**Calculated maximum zone-centre phonon frequency without LO shift, refractive index and static permittivity of crystals that contain bromine**

For this exercise we computed the maximum zone-centre phonon frequency without LO shift, refractive index and static permittivity of 15 crystals that contain bromine with PBE+D3(BJ), using VASP, and collected the results in the following table.

| crystal | structure | max. phonon at Γ, no LO shift (cm⁻¹) | long-wavelength refractive index | static relative permittivity |
|---|---|---|---|---|
| LiCuBr2 | P-4m2 | 341 | 2.02 | 5.88 |
| MgCdI2Br2 | Pmm2 | 312 | 1.94 | 7.09 |
| CaBr2 | Pnnm | 213 | 1.81 | 7.43 |
| KBr | CsCl type | 95 | 1.71 | 7.85 |
| CdBr2 | P6_3mc | 179 | 2.04 | 8.27 |
| ScAgBr4 | P2/m | 261 | 2.14 | 9.37 |
| CdHgBr4 | C2/m | 151 | 2.16 | 9.81 |
| BiBr3 | P-31m | 165 | 2.22 | 12.09 |
| Al2Se2BrCl | Pmm2 | 385 | 2.37 | 14.17 |
| SbBr3 | R-3 | 197 | 2.31 | 15.09 |
| LiScBr4 | Cmmm | 303 | 2.04 | 15.53 |
| ZrBrN | Pmmn | 644 | 2.41 | 16.71 |
| LiBiBr2Cl2 | Cmmm | 263 | 2.11 | 19.44 |
| ZrAsBr | P3m1 | 260 | 3.45 | 23.25 |
| BiSBr | Pnma | 286 | 2.95 | 34.36 |

There is a general tendency in the table for the static permittivity to increase as the refractive index increases. You can see an exception in Al2Se2BrCl and LiBiBr2Cl2: Al2Se2BrCl has the higher refractive index of the two, 2.37 compared with 2.11, and still its static permittivity (14.17) is lower than that of LiBiBr2Cl2 (19.44).